# Minimum optical phonon frequency, maximum zone-centre phonon frequency without LO shift and volume per atom across crystals with the antifluorite structure

Below you'll find minimum optical phonon frequency, maximum zone-centre phonon frequency without LO shift and volume per atom for 12 crystals with the antifluorite structure. These are calculated values. I used SevenNet 0.13.0 with SevenNet-l3i5.

```
crystal  min. optical phonon at Γ (cm⁻¹)  max. phonon at Γ, no LO shift (cm⁻¹)  volume per atom (Å³)
Li2O                               369.3                                 498.9                   8.4
Co2Si                              266.0                                 456.0                  12.1
Li2Se                              256.3                                 335.6                  18.6
Ni2Si                              209.6                                 335.4                  12.5
V2Ni                               102.3                                 286.9                  14.2
Pt2Si                              127.4                                 279.8                  15.8
Al2Mo                              198.4                                 219.4                  19.2
Ti2Ni                              195.4                                 207.2                  16.5
Mg2Si                              192.5                                 197.3                  21.4
Ta2Ni                              138.8                                 174.3                  17.1
Na2Se                              146.5                                 164.6                  26.7
Ba2Si                               48.5                                  71.2                  43.9
```

Ba2Si has the largest volume per atom, at 43.9 Å³. Li2O has the smallest, at 8.4 Å³. There is a rough inverse trend. A larger volume per atom mostly comes with a lower maximum zone-centre phonon frequency without LO shift. Li2Se and Pt2Si go against this. Li2Se has the larger volume per atom of the two (18.6 Å³ against 15.8 Å³), but its maximum zone-centre phonon frequency without LO shift is higher: 335.6 cm⁻¹ against 279.8 cm⁻¹.